**Computed formation energy, volume per atom, density of states near the Fermi level and density of crystals of space group C2/m**

The table below lists the formation energy, volume per atom, density of states near the Fermi level and density of 7 crystals of space group C2/m, calculated with PBE in VASP 6.6.1.

```
crystal	formation energy (eV/atom)	volume per atom (Å³)	DOS within 0.2 eV of the Fermi level (states/eV per atom)	density (g/cm³)
NiCu6	0.004	11.788	0.4	8.85
Sr2TaSnO6	-2.561	14.370	0.2	6.60
BaSb2	-0.660	37.363	0.3	5.64
W7Mo	-0.002	16.122	0.5	17.80
VWSi4	-0.388	13.269	0.3	7.24
NbV2Si6	-0.412	13.536	0.4	4.95
NbMoAs4	-0.176	16.606	0.6	8.14
```

Crystals with a higher density of states near the Fermi level mostly have a higher formation energy as well. This does not hold for NbMoAs4 and NiCu6. Although NbMoAs4 has a higher density of states near the Fermi level, 0.6 states/eV per atom against 0.4 states/eV per atom, its formation energy of -0.176 eV/atom is lower than the 0.004 eV/atom of NiCu6.